**Densities of states near the Fermi level for a set of crystals that contain aluminium**

This table holds calculated densities of states near the Fermi level for 17 crystals that contain aluminium. The method is WC, the program GPAW 26.7.0. The crystal structures come from an earlier relaxation with r2SCAN. The mean atomic mass needs no calculation beyond the formula.

```
crystal       structure  DOS within 0.2 eV of the Fermi level (states/eV per atom)  mean atomic mass (u)
Ti2AlCu          P2_1/m                                                      0.754                    47
LaAl2       cubic Laves                                                      0.652                    64
Lu2AlSi2           Immm                                                      0.460                    87
Zr2AlSi2           Immm                                                      0.448                    53
Hf2AlSi2           Immm                                                      0.411                    88
MgAl2              Cmcm                                                      0.407                    26
MgAlPt2            P2_1                                                      0.406                   110
Ti3TaAl2C2         P3m1                                                      0.371                    50
AlGaBiN            Pmm2                                                      0.354                    80
Al4Ni2PtIr         Pmm2                                                      0.342                    77
TiNbAl6            C2/m                                                      0.338                    38
AlCu8            I4/mmm                                                      0.324                    59
TiTaAl6            C2/m                                                      0.320                    49
AlCuW              Imma                                                      0.319                    91
AlMoB              Cmcm                                                      0.238                    45
Al3Cu3Ag2          C2/m                                                      0.226                    61
MgAl2GeC           P3m1                                                      0.166                    33
```

No clear link between mean atomic mass and density of states near the Fermi level appears in these data. Of all entries, Ti2AlCu has the highest density of states near the Fermi level (0.754 states/eV per atom) and MgAl2GeC the lowest (0.166 states/eV per atom).